**Sheets that contain sulfur: computed electron affinity, minimum direct gap and ionisation energy**

Listed are 6 sheets that contain sulfur with their electron affinity, minimum direct gap and ionisation energy, all calculated with MS2 as implemented in VASP. All crystal structures are those relaxed with PBE+D3(BJ) before the present runs.

```json
[
  {"crystal": "MoSeS", "form": "2 layers", "electron affinity (eV)": 3.746, "minimum direct gap (eV)": 1.7, "ionisation energy (eV)": 4.8},
  {"crystal": "WMoSe2S2", "form": "single layer", "electron affinity (eV)": 3.968, "minimum direct gap (eV)": 1.6, "ionisation energy (eV)": 5.6},
  {"crystal": "WS2", "form": "3 layers", "electron affinity (eV)": 4.027, "minimum direct gap (eV)": 1.9, "ionisation energy (eV)": 5.3},
  {"crystal": "MoS2", "form": "single layer", "electron affinity (eV)": 4.257, "minimum direct gap (eV)": 1.8, "ionisation energy (eV)": 6.1},
  {"crystal": "PtSnS4", "form": "3 layers", "electron affinity (eV)": 4.997, "minimum direct gap (eV)": 1.4, "ionisation energy (eV)": 6.2},
  {"crystal": "ZrS2", "form": "5 layers", "electron affinity (eV)": 5.417, "minimum direct gap (eV)": 1.8, "ionisation energy (eV)": 6.5}
]
```

As a rule, though not strictly, ionisation energies and electron affinities rise together in this table. WMoSe2S2 and WS2 go against this tendency: WMoSe2S2 has the higher ionisation energy (5.6 eV against 5.3 eV), yet its electron affinity is smaller (3.968 eV against 4.027 eV). For the 3 crystals that contain molybdenum, the mean electron affinity comes to 3.990 eV, while the other crystals give 4.814 eV.